This table collects calculated density and mean nearest-neighbour distance for 17 crystals that contain platinum. The calculations were carried out in VASP with PBEsol. Unlike the other columns, the mean atomic mass comes straight from the formula rather than from the calculations.

```
crystal,density (g/cm³),mean nearest-neighbour distance (Å),mean atomic mass (u)
FeCuPt2F12 (P-1),6.00,1.9554,46
GaCdPt (half-Heusler),10.78,2.6625,126
MgPtSb (half-Heusler),9.18,2.7163,114
FeCo2Pt (P-6m2),12.67,2.4803,92
Co3PtSi8 (C2/m),6.23,2.3000,50
PdPt3Te5Se3 (R3),9.83,2.6242,131
YPt2Sn (Heusler),13.04,2.9133,149
BaHfPt2Bi2 (R3m),11.54,2.7899,187
CoPt2RuSi8 (P4mm),7.29,2.3901,65
PtIrSi (Pm),16.12,2.3862,138
Pt3Sn4 (C2/m),11.97,2.7045,151
Hf3Pt4 (I4/mmm),17.71,2.7185,188
Pd3Pt3Si2Ge (P-6),13.19,2.4704,115
Al2PtIr (P-3m1),13.20,2.5833,110
PdPt (P4/nmm),16.98,2.7433,151
CoNi2Cu4Pt (P4/mmm),11.27,2.5014,78
MnCo2Ni4Pt (Pmm2),11.18,2.4785,75
```

There is a general tendency for the mean atomic mass to be higher where the mean nearest-neighbour distance is larger. Al2PtIr and PtIrSi are a case where the tendency fails, since Al2PtIr has the larger mean nearest-neighbour distance (2.5833 Å compared with 2.3862 Å) but a mean atomic mass that is lower (110 u compared with 138 u). The mean nearest-neighbour distance ranges from 1.9554 Å for FeCuPt2F12 up to 2.9133 Å for YPt2Sn.